**Table of density, mean nearest-neighbour distance and minimum direct gap for crystals of space group R3m**

The following table contains the density, mean nearest-neighbour distance and minimum direct gap of 13 crystals of space group R3m. These values were obtained by calculation with PBEsol, run in Quantum ESPRESSO. No calculation was needed for the mean atomic mass, which was derived from the formula of each crystal.

```
crystal,density (g/cm³),mean atomic mass (u),mean nearest-neighbour distance (Å),minimum direct gap (eV)
NaCNO,1.890,16.3,1.511,4.573
Al3B2AsP4,2.906,30.1,2.161,0.657
Ca2TeSe,3.102,71.7,2.872,2.531
Al4As3P,3.392,45.5,2.422,1.976
KIO3,4.165,42.8,2.057,2.140
Zn3Be2Se2S3,4.244,46.8,2.259,2.009
ScCuSO,4.517,39.1,2.124,1.087
MgZn4Se5,4.913,68.1,2.446,1.329
Zn3BeCd3Se7,5.441,78.2,2.433,0.775
Zn4CdSe5,5.454,76.9,2.451,0.781
ScTlSeS,6.346,90.1,2.758,1.208
GeSn4Te4Se,6.506,113.7,2.988,0.182
GaInO3,6.698,46.5,1.989,1.623
```

On the whole, where the mean atomic mass was higher, the density was higher too. Compared with ScCuSO, Ca2TeSe had a higher mean atomic mass, 71.7 u against 39.1 u, and yet a lower density, 3.102 g/cm³ against 4.517 g/cm³, contrary to the tendency. Ca2TeSe was the less dense of the two even though its atoms were heavier than those of ScCuSO. The reason was that they took up more room, with a volume per atom of 38.375 Å³ against 14.389 Å³. For Zn3Be2Se2S3 and GaInO3, the mean atomic mass was close (46.8 u and 46.5 u), whereas the density was not: 4.244 g/cm³ for Zn3Be2Se2S3 and 6.698 g/cm³ for GaInO3.